# Young's modulus and elastic constant C33 for a set of crystals of two elements

Calculations with PET-MAD-S 1.6+D3(BJ) in UPET 0.3.1 give the Young's modulus and elastic constant C33 of the 14 crystals of two elements listed here.

```
crystal,structure,Young's modulus (GPa),C33 (GPa)
BN,wurtzite,850.43,1038.76
GaN,wurtzite,277.09,387.14
B6Sb,R-3m,342.09,356.63
AlAs,wurtzite,100.93,151.50
GaAs,wurtzite,101.63,147.62
InP,R-3m,75.13,142.87
AlSb,wurtzite,69.08,108.10
InSb,wurtzite,53.08,88.76
WS2,P6_3/mmc,113.37,69.90
HgTe,P3_221,31.81,44.69
InTe,P-6m2,35.75,38.22
GaSe,P-6m2,48.71,36.68
Bi2Te3,R-3m,39.80,36.06
MgBr2,R-3m,31.40,24.29
```

As a rule, the crystals with the higher elastic constant C33 are also those whose Young's modulus is higher. The trend does not hold everywhere. Compared with WS2, InP has a higher elastic constant C33 (142.87 GPa against 69.90 GPa), but its Young's modulus is lower (75.13 GPa against 113.37 GPa).